**A table of crystals that contain copper with their density of states near the Fermi level, degree of spin polarisation near the Fermi level and net spin moment per atom**

The table covers 8 crystals that contain copper. Its columns give the density of states near the Fermi level, degree of spin polarisation near the Fermi level and net spin moment per atom, computed with AM05 in VASP. Before these calculations, each crystal structure had been relaxed with PBE. Mean atomic mass comes from the chemical formula alone. No calculation was needed for it.

```json
[
  {"crystal": "CrCuAs", "structure": "P-62m", "DOS within 0.2 eV of the Fermi level (states/eV per atom)": 0.50, "degree of spin polarisation (%)": 34.70, "net moment per atom (μB)": 1.284, "mean atomic mass (u)": 63.5},
  {"crystal": "RbAlCuN2", "structure": "P-4m2", "DOS within 0.2 eV of the Fermi level (states/eV per atom)": 0.56, "degree of spin polarisation (%)": 22.02, "net moment per atom (μB)": 0.110, "mean atomic mass (u)": 40.8},
  {"crystal": "MgTiCu2", "structure": "P4/mmm", "DOS within 0.2 eV of the Fermi level (states/eV per atom)": 0.76, "degree of spin polarisation (%)": 13.43, "net moment per atom (μB)": 0.100, "mean atomic mass (u)": 49.8},
  {"crystal": "ZnCuO2", "structure": "Pmc2_1", "DOS within 0.2 eV of the Fermi level (states/eV per atom)": 0.77, "degree of spin polarisation (%)": 64.90, "net moment per atom (μB)": 0.231, "mean atomic mass (u)": 40.2},
  {"crystal": "Co5Cu3", "structure": "P-6m2", "DOS within 0.2 eV of the Fermi level (states/eV per atom)": 0.85, "degree of spin polarisation (%)": 61.33, "net moment per atom (μB)": 1.018, "mean atomic mass (u)": 60.7},
  {"crystal": "Fe5CuRh4", "structure": "P4/m", "DOS within 0.2 eV of the Fermi level (states/eV per atom)": 0.99, "degree of spin polarisation (%)": 76.51, "net moment per atom (μB)": 1.948, "mean atomic mass (u)": 75.4},
  {"crystal": "Co2Ni3Cu2", "structure": "R3m", "DOS within 0.2 eV of the Fermi level (states/eV per atom)": 1.07, "degree of spin polarisation (%)": 66.50, "net moment per atom (μB)": 0.725, "mean atomic mass (u)": 60.1},
  {"crystal": "Fe4Ni2Cu", "structure": "R-3m", "DOS within 0.2 eV of the Fermi level (states/eV per atom)": 1.17, "degree of spin polarisation (%)": 70.85, "net moment per atom (μB)": 1.717, "mean atomic mass (u)": 57.8}
]
```

Of all the crystals here, Fe5CuRh4 has the highest degree of spin polarisation near the Fermi level: 76.51 %. At the other end sits MgTiCu2, with 13.43 %. Crystals with a higher density of states near the Fermi level tend to have a higher degree of spin polarisation near the Fermi level as well. The rule is not strict. Compare MgTiCu2 and CrCuAs. MgTiCu2 has the higher density of states near the Fermi level, 0.76 states/eV per atom against 0.50 states/eV per atom. But its degree of spin polarisation near the Fermi level, 13.43 %, is lower than the 34.70 % of CrCuAs.